Crystals that contain sodium, calculated volume per atom, Poisson's ratio and bulk modulus

Below are 11 crystals that contain sodium with their volume per atom, Poisson's ratio and bulk modulus. All values were calculated with MACE-MPA-0 using MACE 0.3.16.

```
crystal	volume per atom (Å³)	Poisson's ratio	bulk modulus (GPa)
Na2LiGa3Se3S3 (P31m)	20.0	0.3276	40.8
KNa7B4O10 (P1)	12.4	0.2992	45.9
NaHfCu3Se4 (P-43m)	24.2	0.3646	41.9
CsNa2As (Heusler)	28.7	0.3901	21.5
Na3Al2AgB2S8 (C2)	19.6	0.3241	51.9
NaPd2O3 (R-3m)	15.2	0.3646	49.5
NaGaCd2 (F-43m)	22.6	0.3808	29.4
Na4RhO4 (I4/m)	13.7	0.2897	40.9
Na5InSe4 (P2_1/m)	27.1	0.3086	20.6
BaNaCePO6 (F-43m)	13.0	0.3505	134.1
Na3LiNb4N8 (R-3m)	12.0	0.2622	131.0
```

Volume per atom ranges from 12.0 Å³ for Na3LiNb4N8 to 28.7 Å³ for CsNa2As. The tendency is clear but not strict: a higher bulk modulus usually means a smaller volume per atom. NaHfCu3Se4 goes against this: its bulk modulus is higher than that of Na2LiGa3Se3S3 (41.9 GPa against 40.8 GPa), yet its volume per atom is larger (24.2 Å³ against 20.0 Å³). Averaged over the 4 crystals that contain oxygen, the volume per atom is 13.6 Å³. For the remaining crystals it is 22.0 Å³.

These results say nothing about whether all the crystals can be made, and some are purely hypothetical.